For 9 crystals of space group Imm2, the band gaps were calculated with r2SCAN, using the unnamed code, and are given in the following table. The column of mean atomic masses does not derive from the calculations. It follows from the composition given by the formula.

```
crystal  mean atomic mass (u)  band gap (eV)
KF                       29.0           6.94
MgS                      28.2           4.14
CeO2                     57.4           2.18
Al3Sb2P                  59.2           1.17
B3AsN2                   22.6           0.39
InSb                    118.3           0.01
LuC                      93.5           0.00
TaN                      97.5           0.00
NbTe                    110.3           0.00
```

A larger band gap goes, as a rule, with a lower mean atomic mass. The tendency does not hold for KF and B3AsN2. With a band gap of 6.94 eV, KF exceeds B3AsN2 (0.39 eV), but the mean atomic mass of KF, 29.0 u, is higher than that of B3AsN2, 22.6 u. A further exception is InSb, whose band gap of 0.01 eV is larger than the 0.00 eV of LuC, while its mean atomic mass of 118.3 u is higher than that of LuC (93.5 u).